# Computed elastic constant C13 and elastic constant C12 across crystals of space group R3m

This section collects elastic constant C13 and elastic constant C12 for 10 crystals of space group R3m. The values are results of PET-OMat-S+D3(BJ) calculations carried out with UPET 0.3.1. Unlike the other columns, the mean atomic mass is taken from the formula and not from the calculations.

| crystal | C13 (GPa) | C12 (GPa) | mean atomic mass (u) |
|---|---|---|---|
| CdSnS2 | −1.97 | −6 | 73.8 |
| GePbAs2 | 2.84 | 10 | 107.4 |
| K4PbSeC | 4.23 | 12 | 64.9 |
| SiPbAs2 | 4.45 | 15 | 96.3 |
| SnPbAs2 | 14.53 | 20 | 118.9 |
| Ga4Se3S | 9.98 | 27 | 68.5 |
| BiSb3S6 | 22.45 | 27 | 76.7 |
| HgZnTe2 | 27.75 | 31 | 130.3 |
| InBSbP | 36.41 | 36 | 69.6 |
| MgCdSe2 | 35.33 | 40 | 73.7 |

Among these crystals, MgCdSe2 has the highest elastic constant C12 (40 GPa), while CdSnS2 has the lowest (−6 GPa). The elastic constant C13 and the elastic constant C12 tend to rise together: a higher elastic constant C13 usually comes with a higher elastic constant C12. Against this trend, SnPbAs2 has a higher elastic constant C13 than Ga4Se3S (14.53 GPa versus 9.98 GPa), and still the elastic constant C12 of SnPbAs2 is lower: 20 GPa against 27 GPa. Along the series SiPbAs2 15 GPa, GePbAs2 10 GPa, SnPbAs2 20 GPa, the steps down the group do not all shift the elastic constant C12 the same way.